Crystals that contain gallium: calculated mean nearest-neighbour distance and estimated Vickers hardness

Listed below are 11 crystals that contain gallium together with their mean nearest-neighbour distance and estimated Vickers hardness, as calculated with PET-MAD-S 1.6 using UPET 0.3.1. These calculations leave open whether every crystal listed can be made, and several exist only on paper.

```
crystal,structure,mean nearest-neighbour distance (Å),estimated Vickers hardness (GPa)
Al3Ga4InSb8,R3m,2.6726,4
Ga3SbAsP,Cm,2.4309,6
Ga2BSb3,P3m1,2.4635,6
GaB3P4,Cm,2.0061,17
AlGa7Sb4As4,Pm,2.5188,5
Ga2In2SbAsP2,Cm,2.4695,5
Ga5Sb2As2P,Imm2,2.4598,6
Ga2InB3As2P4,P1,2.1136,10
GaBAsP,Pmm2,2.1477,11
AlGa4Sb5,Imm2,2.6593,4
Al3Ga4N7,R3m,1.9123,18
```

With 2.6726 Å, the mean nearest-neighbour distance of Al3Ga4InSb8 is the largest in the table. That of Al3Ga4N7, 1.9123 Å, is the smallest. The table shows a tendency for the mean nearest-neighbour distance to be smaller in crystals whose estimated Vickers hardness is higher. GaBAsP and Ga2InB3As2P4 run against this tendency. GaBAsP has the higher estimated Vickers hardness of the two (11 GPa and 10 GPa), while its mean nearest-neighbour distance is larger (2.1477 Å and 2.1136 Å).